Crystals of space group P3m1 that contain oxygen, calculated net spin moment per atom, density and volume per atom

This table holds calculated net spin moment per atom, density and volume per atom for 9 crystals of space group P3m1 that contain oxygen. The method was PBEsol, and the program was VASP. Mean atomic mass is a property of the formula, not an output of the calculations.

```
crystal      net moment per atom (μB)  density (g/cm³)  mean atomic mass (u)  volume per atom (Å³)
MgMnO2                          1.248             3.67                    28                12.582
ZnCd2CuO4                       0.067             6.32                    52                13.726
MgCo2O3                         0.956             4.70                    32                11.205
MgMn4Cd3O8                      1.228             5.26                    44                13.987
ZnNiO2                          0.000             5.76                    39                11.248
Cu4SiGeO8                       0.283             5.44                    34                10.526
ZrHfRuPb3O9                     0.133             9.33                    76                13.485
Zn5NiO6                         0.168             5.69                    40                11.713
ZnCoO2                          0.733             5.65                    39                11.494
```

The volume per atom is largest for MgMn4Cd3O8 and smallest for Cu4SiGeO8. The two values are 13.987 Å³ and 10.526 Å³. A higher mean atomic mass usually goes with a larger volume per atom in this table. The trend fails for ZnNiO2 against MgMnO2. Mean atomic mass: 39 u and 28 u. Volume per atom: 11.248 Å³ and 12.582 Å³. The volume per atom of ZnNiO2 is smaller despite the higher mean atomic mass.